Point defects in crystals that contain oxygen and their maximum atomic spin moment and maximum gap near the Fermi level

For each of 11 point defects in crystals that contain oxygen, the maximum atomic spin moment and maximum gap near the Fermi level were calculated using PBEsol+D3(BJ) as implemented in VASP, and the results are collected in the following table. Structural relaxation had been carried out with r2SCAN before the present calculations.

```
crystal   crystal structure                            defect  max. spin moment of an atom (μB)  max. gap near the Fermi level (eV)
MgZn2O3                Pmm2                          6.25% Ag                             0.278                                 1.1
SiGeN2O                  Cm        Sb-doped, cell of 35 atoms                             0.218                                 1.6
ZnCdC2O6                R-3       C vacancy, cell of 39 atoms                             0.962                                 1.7
SnSiO4               C222_1        Bi-doped, cell of 24 atoms                             0.245                                 1.9
SiGe3O8                  C2        Sb-doped, cell of 24 atoms                             0.213                                 1.9
MgO2                   Pa-3                           3.12% B                             0.124                                 2.0
MgO                wurtzite                           4.17% N                             0.498                                 2.1
Na3ClO                Pm-3m      Na vacancy, cell of 34 atoms                             0.279                                 2.2
K6Si2O7              P2_1/c  H interstitial, cell of 31 atoms                             0.098                                 2.9
CO2                P4_12_12                            25% Sb                             0.222                                 3.0
Si3GeO8                  C2  F interstitial, cell of 25 atoms                             0.519                                 3.9
```

No clear relation between the maximum gap near the Fermi level and the maximum atomic spin moment is apparent in this table. The maximum atomic spin moment ranges from 0.098 μB for the H interstitial in K6Si2O7 to 0.962 μB for the C vacancy in ZnCdC2O6.